**Effective hole mass and band gap of crystals that contain germanium**

This table holds the calculated effective hole mass and band gap of 7 crystals that contain germanium. The calculations were done in GPAW at the LDA level. For the geometry, we used structures that had already been relaxed with rVV10. The column with the mean atomic mass needs no calculation, since the formula alone determines it.

```
crystal,mean atomic mass (u),hole mass (mₑ),band gap (eV)
Ge3SnSe2S2 (Pm),69.8,0.552,0.90
Ge4Se3S (Pm),69.9,0.614,0.90
ScGe2SbS5 (P3m1),52.5,0.573,0.78
Ge4Te2SeS (Pm),82.1,0.520,0.66
GeSnSeS (Pm),75.6,0.614,0.58
ScGe2SbTe5 (P3m1),105.6,0.193,0.42
Ge4Te3S (Pm),88.2,0.175,0.36
```

Averaged over the 3 crystals that contain tellurium, the effective hole mass is 0.296 mₑ. For the remaining crystals the mean is 0.588 mₑ. Crystals with a higher mean atomic mass mostly have a smaller effective hole mass. An exception: GeSnSeS has a mean atomic mass of 75.6 u and Ge3SnSe2S2 one of 69.8 u, so the mean atomic mass of GeSnSeS is higher. Even so, the effective hole mass of GeSnSeS (0.614 mₑ) is larger than that of Ge3SnSe2S2 (0.552 mₑ).